**Calculated change in volume per atom and distance to the site's neighbours for point defects in crystals that contain sulfur**

The table below lists the change in volume per atom and distance to the site's neighbours of 18 point defects in crystals that contain sulfur, calculated with r2SCAN in the unnamed plane-wave code.

| crystal | crystal structure | defect | change in volume (%) | mean distance to neighbours (Å) |
|---|---|---|---|---|
| CuInS2 | I-42d | Te-doped, cell of 32 atoms | 1.285 | 2.75 |
| Pb5Se3S2 | C2/m | Bi-doped, cell of 30 atoms | -0.103 | 2.93 |
| In2S3 | R-3c | Br-doped, cell of 30 atoms | 3.090 | 2.96 |
| In4SeS5 | C2 | Ge-doped, cell of 40 atoms | -0.405 | 2.59 |
| Pb3SeS2 | P-1 | Br-doped, cell of 36 atoms | 1.393 | 3.23 |
| Sn3Pb3SeS5 | Cm | 11.1% Li | -5.245 | 2.91 |
| Mg4ZnHgSe2S4 | Cm | I-doped, cell of 24 atoms | 4.575 | 2.91 |
| Zn5Se2S3 | I-4m2 | Al-doped, cell of 50 atoms | 1.022 | 2.29 |
| SnPbTeS | R3m | Ga-doped, cell of 28 atoms | -3.954 | 2.77 |
| Ga2S3 | P6_1 | In-doped, cell of 30 atoms | 2.013 | 2.47 |
| Cu2BiSbS4 | Pmn2_1 | Mg-doped, cell of 32 atoms | -0.911 | 2.50 |
| Zn2Cd2SeS3 | P3m1 | Br-doped, cell of 32 atoms | 3.348 | 2.78 |
| Cu2ZnSnS4 | I-4 | 6.25% I | 3.232 | 2.83 |
| ZnS | P6_3mc | W-doped, cell of 48 atoms | 0.331 | 2.34 |
| PtS | P4_2/m | 12.5% Bi | 5.537 | 2.69 |
| InS | Pnnm | 25% Pb | -2.715 | 2.85 |
| CdS | wurtzite | W-doped, cell of 36 atoms | -0.585 | 2.34 |
| Cu2SnS3 | Cc | 5.56% P | -0.178 | 2.36 |

Comparing the change in volume per atom with the distance to the site's neighbours, we find no clear pattern connecting the two for these crystals. For the 4 crystals that contain lead, the mean change in volume per atom is -1.977 %, and for all the others it is 1.403 %.